Overview of formation energy, maximum atomic spin moment, band gap on the k-point mesh and volume per atom in crystals of space group Cmce

For 16 crystals of space group Cmce, the table gives the formation energy, maximum atomic spin moment, band gap on the k-point mesh and volume per atom calculated with PBE+U in VASP. Gaps under 0.1 eV are given as zero.

| crystal | formation energy (eV/atom) | max. spin moment of an atom (μB) | gap on the k-point mesh (eV) | volume per atom (Å³) |
|---|---|---|---|---|
| KSrFeO3 | -2.23 | 4.1 | 3.13 | 16.9 |
| MnBBiO4 | -2.15 | 4.6 | 2.57 | 14.8 |
| V2Fe3O8 | -2.03 | 3.7 | 2.06 | 12.0 |
| NaSrNiO3 | -1.85 | 2.0 | 2.06 | 15.0 |
| VAlPbO4 | -2.48 | 1.9 | 1.79 | 12.9 |
| Ca4Cr2O7 | -2.87 | 2.9 | 1.68 | 13.0 |
| VPbBO4 | -2.35 | 1.9 | 1.37 | 12.2 |
| Sr2MnGa2O6 | -2.58 | 4.6 | 1.21 | 16.2 |
| Mn2Cd4O7 | -1.52 | 3.8 | 0.84 | 12.9 |
| Ba2Eu2As2O | -1.59 | 6.8 | 0.82 | 30.9 |
| Mg2V2CrO8 | -2.59 | 3.6 | 0.81 | 11.7 |
| Ca4Ni2O7 | -2.40 | 1.2 | 0.53 | 12.4 |
| Gd3AlP3 | -1.07 | 7.0 | 0.00 | 22.3 |
| Mn2RuO4 | -1.57 | 4.6 | 0.00 | 11.7 |
| Ba4GdAs2P2 | -1.10 | 6.9 | 0.00 | 32.0 |
| Gd5Ge2Sn2 | -0.75 | 7.0 | 0.00 | 27.5 |

In most cases, the crystals whose formation energy is higher also have a larger maximum atomic spin moment. Against the tendency, NaSrNiO3 has a higher formation energy than Sr2MnGa2O6 (-1.85 eV/atom against -2.58 eV/atom) and still a maximum atomic spin moment that is smaller, 2.0 μB against 4.6 μB.